The table lists the density, volume per atom and density of states near the Fermi level of 14 crystals that contain tin, calculated with PBEsol in VASP 6.6.1. The mean atomic mass requires no calculation, since it is fixed by the chemical formula.

| crystal | density (g/cm³) | mean atomic mass (u) | volume per atom (Å³) | DOS within 0.2 eV of the Fermi level (states/eV per atom) |
|---|---|---|---|---|
| Li4SiSnP4 (Amm2) | 2.8 | 29.85 | 17.9 | 0.2 |
| PdSn (CsCl type) | 10.3 | 112.56 | 18.2 | 0.5 |
| GeSn (Pmma) | 5.6 | 95.67 | 28.6 | 0.1 |
| V6NiSn (Pm-3) | 7.4 | 60.38 | 13.5 | 1.7 |
| Ge2Sn (antifluorite) | 5.9 | 87.99 | 24.7 | 0.6 |
| CuSn2 (I4/mmm) | 8.0 | 100.32 | 20.8 | 0.4 |
| Si7Sn3 (I-4m2) | 3.9 | 55.27 | 23.8 | 0.1 |
| TaCo2Sn (Heusler) | 12.4 | 104.38 | 14.0 | 1.1 |
| Ni3Ag2Sn2 (Cm) | 9.2 | 89.89 | 16.2 | 0.6 |
| Co3Au3Sn2 (Pmm2) | 13.3 | 125.64 | 15.7 | 1.1 |
| PtSnSb (Pmn2_1) | 10.4 | 145.18 | 23.1 | 0.3 |
| Mn3Ge2Sn (P6/mmm) | 7.7 | 71.46 | 15.4 | 0.5 |
| Ti4AlSnC2 (P-6m2) | 5.3 | 45.15 | 14.1 | 0.4 |
| GeSnSb2 (I-42d) | 7.1 | 108.72 | 25.5 | 0.5 |

A higher density generally goes with a higher mean atomic mass in this set. Ni3Ag2Sn2 and GeSnSb2 depart from this tendency. Ni3Ag2Sn2 has the higher density (9.2 g/cm³ against 7.1 g/cm³), yet its mean atomic mass (89.89 u) is lower than that of GeSnSb2 (108.72 u). That GeSnSb2 is less dense than Ni3Ag2Sn2 despite its heavier atoms is explained by the room its atoms occupy: the volume per atom is 25.5 Å³, compared with 16.2 Å³. Likewise, V6NiSn has a higher density than GeSn (7.4 g/cm³ and 5.6 g/cm³, respectively), while the mean atomic mass of V6NiSn (60.38 u) is lower than that of GeSn (95.67 u). The volume per atom is 28.6 Å³ for GeSn and 13.5 Å³ for V6NiSn. This difference outweighs the heavier atoms of GeSn, which is why GeSn is the less dense crystal. With 13.3 g/cm³, Co3Au3Sn2 shows the highest density of the crystals listed, whereas Li4SiSnP4 shows the lowest density, 2.8 g/cm³.